Listed below are the volume per atom and shear modulus of 9 crystals that contain manganese, as calculated with PBEsol in VASP.

| crystal | structure | volume per atom (Å³) | shear modulus (GPa) |
|---|---|---|---|
| MnCoB4 | Pmm2 | 7.600 | 165.1 |
| MnN | rock salt | 8.260 | 158.7 |
| Mn6ZnGeC2 | P4/mmm | 10.689 | 104.3 |
| MgMn6InC2 | Fm-3m | 11.402 | 96.5 |
| MnF2 | P4_2/mnm | 12.859 | 27.4 |
| SrMnWO6 | P312 | 13.216 | 46.2 |
| MnNiSb | half-Heusler | 16.425 | 55.6 |
| ScMnS2 | P4/mmm | 16.596 | 45.8 |
| CsRbMnH6 | F-43m | 17.954 | 6.1 |

In most cases, the crystal with the higher shear modulus has the smaller volume per atom. This does not hold for MnNiSb and MnF2. The shear modulus of MnNiSb is higher (55.6 GPa against 27.4 GPa), but its volume per atom of 16.425 Å³ is larger than the 12.859 Å³ of MnF2. CsRbMnH6 has the largest volume per atom of all entries (17.954 Å³), while MnCoB4 has the smallest (7.600 Å³).

A calculation of this kind doesn't tell us whether a crystal can be made. Some of the crystals listed here exist only on paper.